# Point defects in crystals that contain antimony: calculated outward shift of the neighbours, maximum atomic spin moment, defect formation energy and maximum shift of a host atom

Calculations with PBE in the unnamed code were carried out for 8 point defects in crystals that contain antimony, and the resulting outward shift of the neighbours, maximum atomic spin moment, defect formation energy and maximum shift of a host atom are collected below.

\begin{tabular}{lrrrrrr}
\hline
crystal & crystal structure & defect & mean outward shift of neighbours (Å) & max. spin moment of an atom (μB) & defect formation energy (eV) & max. shift of a host atom (Å) \\
\hline
GdYSb2 & R-3m & Gd-on-Y antisite, cell of 28 atoms & 0.0 & 6.96 & 0.0 & 0.013 \\
Ta3Mn3Sb2 & Pmm2 & Ta-on-Sb antisite (site 1 of 2), cell of 32 atoms & -0.1 & 2.49 & 0.1 & 0.150 \\
NiSbO3 & R3 & Sb-on-Ni antisite (site 1 of 2), cell of 40 atoms & 0.2 & 1.40 & 1.4 & 0.396 \\
EuOs4Sb12 & Im-3 & Os-on-Sb antisite, cell of 34 atoms & -0.3 & 6.82 & 1.9 & 0.381 \\
GaIn2SbAs2 & P3m1 & Sb vacancy (next to 3 Ga and 1 In), cell of 35 atoms & -0.7 & 0.07 & 2.1 & 2.939 \\
FeSb3 & Im-3 & Fe-on-Sb antisite, cell of 32 atoms & -0.2 & 2.56 & 2.4 & 0.350 \\
TiCoSb & half-Heusler & Ti vacancy, cell of 23 atoms & 0.0 & 0.53 & 3.7 & 0.025 \\
Sr3LiSbO6 & R-3c & Li-on-Sr antisite, cell of 44 atoms & 0.1 & 0.07 & 4.2 & 0.174 \\
\hline
\end{tabular}

The defect formation energy is highest for the Li-on-Sr antisite in Sr3LiSbO6, with 4.2 eV, and lowest for the Gd-on-Y antisite in GdYSb2, with 0.0 eV. A larger maximum atomic spin moment mostly goes with a lower defect formation energy. The tendency does not hold for the Os-on-Sb antisite in EuOs4Sb12 compared with the Ta-on-Sb antisite in Ta3Mn3Sb2. With maximum atomic spin moment values of 6.82 μB and 2.49 μB, their defect formation energies are 1.9 eV and 0.1 eV, so the defect formation energy of the Os-on-Sb antisite in EuOs4Sb12 is higher.

The defects considered are neutral, and the energies refer to atoms exchanged with the pure elements.